# Minimum optical phonon frequency, volume per atom, lattice parameter c and maximum zone-centre phonon frequency without LO shift across crystals with the wurtzite structure

Each row holds one of 10 crystals with the wurtzite structure, with its minimum optical phonon frequency, volume per atom, lattice parameter c and maximum zone-centre phonon frequency without LO shift as calculated by SCAN in VASP.

```
crystal  min. optical phonon at Γ (cm⁻¹)  volume per atom (Å³)  c (Å)  max. phonon at Γ, no LO shift (cm⁻¹)
AgCl                               83.25                  26.4  6.801                                233.47
BP                                237.03                  11.6  5.277                                822.14
CdS                                43.56                  25.2  6.754                                302.72
SiC                               273.43                  10.3  5.043                                862.97
CdTe                              -39.67                  34.9  7.565                                140.28
HgS                                33.68                  25.7  6.821                                292.64
GeSn                               41.81                  28.8  7.119                                237.02
GaAs                               30.90                  22.7  6.585                                268.08
MgO                               199.53                  11.6  5.006                                547.04
AlAs                               79.53                  22.8  6.584                                373.99
```

CdTe has the largest volume per atom in the table, at 34.9 Å³, and SiC has the smallest, at 10.3 Å³. Crystals with a larger volume per atom mostly have a larger lattice parameter c as well. AgCl and HgS run against this tendency: AgCl has the larger volume per atom (26.4 Å³ against 25.7 Å³), yet its lattice parameter c is smaller (6.801 Å against 6.821 Å). A negative value in the phonon table marks an imaginary frequency, and an imaginary frequency shows that the structure is not stable in this form.